The effective electron mass, band gap and effective hole mass of crystals of space group Cm

The table lists the effective electron mass, band gap and effective hole mass of 8 crystals of space group Cm, calculated with PBE in CP2K 2026.2. All structures had been relaxed with PBEsol prior to these calculations.

```
crystal      electron mass (mₑ)  band gap (eV)  hole mass (mₑ)
Y3Ga3In2N8                0.160          1.154            1.46
GaIn4AsP4                 0.044          0.448            0.11
AlGaInSb3                 0.026          0.347            0.06
GaAl3N4                   0.277          3.575            0.66
Ga5InN6                   0.137          1.279            0.39
HfTi2Pb3O9                0.880          2.060            0.51
Al2In3SbAs4               0.033          0.360            0.08
Al5Ga3N8                  0.292          3.356            0.66
```

A larger effective electron mass mostly goes with a larger band gap. The trend does not hold for HfTi2Pb3O9 and GaAl3N4. Although the effective electron mass of HfTi2Pb3O9 is larger (0.880 mₑ versus 0.277 mₑ), its band gap, 2.060 eV, is smaller than that of GaAl3N4, 3.575 eV. For the 5 crystals that contain indium, the band gap averages 0.718 eV, compared with 2.997 eV for the rest. The band gap spans from 0.347 eV for AlGaInSb3 to 3.575 eV for GaAl3N4. Band gaps calculated with PBE are usually smaller than measured values.